We ran r2SCAN calculations in the unnamed code on 9 crystals of space group Cc, and the table shows the resulting lattice parameter c, minimum direct gap and static permittivity. Unlike the other columns, the mean atomic mass comes straight from the formula rather than from the calculations.

| crystal | c (Å) | mean atomic mass (u) | minimum direct gap (eV) | static relative permittivity |
|---|---|---|---|---|
| MgCd2Se3 | 7.4382 | 81 | 1.742 | 8.7 |
| BeCd2Se3 | 6.9777 | 78 | 1.777 | 9.8 |
| Ga2S3 | 7.0593 | 47 | 2.328 | 9.3 |
| Ga2TeSeS | 7.2162 | 76 | 2.355 | 8.6 |
| TiGeN2O | 5.2408 | 33 | 3.074 | 8.8 |
| Ge2SiN4 | 5.7810 | 33 | 3.280 | 10.2 |
| Ca2MgTe3 | 8.2918 | 81 | 3.288 | 6.6 |
| Ca2MgSe3 | 7.6601 | 57 | 3.553 | 6.4 |
| Ca2MgS3 | 7.3198 | 33 | 4.090 | 6.2 |

As a rule of thumb for this table, a larger lattice parameter c goes along with a lower static permittivity, though not in every case. One exception to this is BeCd2Se3, which has a larger lattice parameter c than TiGeN2O (6.9777 Å against 5.2408 Å), yet its static permittivity of 9.8 is higher than the 8.8 of TiGeN2O.